Computed values: bulk modulus and shear modulus of crystals of space group Amm2 that contain selenium

Below are the bulk modulus and shear modulus of 13 crystals of space group Amm2 that contain selenium. We calculated them with MACE-MPA-0, using MACE 0.3.16. Unlike the other values, the mean atomic mass is simply worked out from the formula.

| crystal | bulk modulus (GPa) | shear modulus (GPa) | mean atomic mass (u) |
|---|---|---|---|
| NaBSe2 | 25.7 | 10.8 | 47.94 |
| Mg2ZnCdSeS3 | 52.7 | 19.6 | 50.19 |
| Mg2Cd2SeS3 | 49.9 | 15.4 | 56.07 |
| MgSnSeC | 70.0 | 28.6 | 58.50 |
| Zn3CdSeS3 | 58.6 | 24.9 | 60.46 |
| ZrTiSe3S | 59.5 | 22.6 | 68.01 |
| ZnCd3SeS3 | 51.4 | 16.8 | 72.22 |
| Zn2Cu4GeSnSe8 | 57.0 | 21.9 | 75.50 |
| Cu6SbAsSe8 | 53.8 | 15.4 | 75.61 |
| InCuSe2 | 46.2 | 14.8 | 84.08 |
| BaTiSe3 | 38.6 | 12.1 | 84.42 |
| ZnCoCu4Pb2Se8 | 47.9 | 11.6 | 89.04 |
| Cu4Hg2GeSnSe8 | 51.4 | 18.0 | 92.40 |

On the whole, a crystal with a higher shear modulus also has a higher bulk modulus. This is a tendency, not a law. Cu4Hg2GeSnSe8 and Cu6SbAsSe8 break the pattern. With 18.0 GPa against 15.4 GPa, Cu4Hg2GeSnSe8 has the higher shear modulus. Its bulk modulus of 51.4 GPa is lower than the 53.8 GPa of Cu6SbAsSe8. Split the table in two. The 3 crystals that contain tin have a mean shear modulus of 22.8 GPa. The others have a mean of 16.4 GPa.